## Computed heat capacity at 300 K, longitudinal speed of sound, entropy at 298 K and mean nearest-neighbour distance for crystals with the rock-salt structure

We calculated the heat capacity at 300 K, longitudinal speed of sound, entropy at 298 K and mean nearest-neighbour distance of 8 crystals with the rock-salt structure with PET-OMAD-S, using UPET, and collected the results in this table.

```
crystal  isobaric heat capacity at 300 K (J/(K·mol of atoms))  longitudinal speed of sound (km/s)  entropy at 298 K (J/(K·mol of atoms))  mean nearest-neighbour distance (Å)
LiF                                                      21.5                                7.73                                   18.1                                2.001
ZrN                                                      19.9                                7.51                                   19.3                                2.275
NaF                                                      23.9                                5.62                                   26.2                                2.324
KF                                                       25.1                                4.63                                   34.2                                2.655
YSb                                                      24.5                                4.31                                   39.9                                3.057
ScBi                                                     24.5                                3.62                                   40.3                                2.968
RbF                                                      25.4                                3.51                                   40.5                                2.806
CsF                                                      25.8                                2.91                                   47.1                                2.973
```

The heat capacity at 300 K ranges from 19.9 J/(K·mol of atoms) for ZrN up to 25.8 J/(K·mol of atoms) for CsF. On the whole, a higher heat capacity at 300 K goes along with a higher entropy at 298 K in this table. Compare KF with ScBi. Although the heat capacity at 300 K of KF is higher (25.1 J/(K·mol of atoms) against 24.5 J/(K·mol of atoms)), its entropy at 298 K is lower, at 34.2 J/(K·mol of atoms) against 40.3 J/(K·mol of atoms).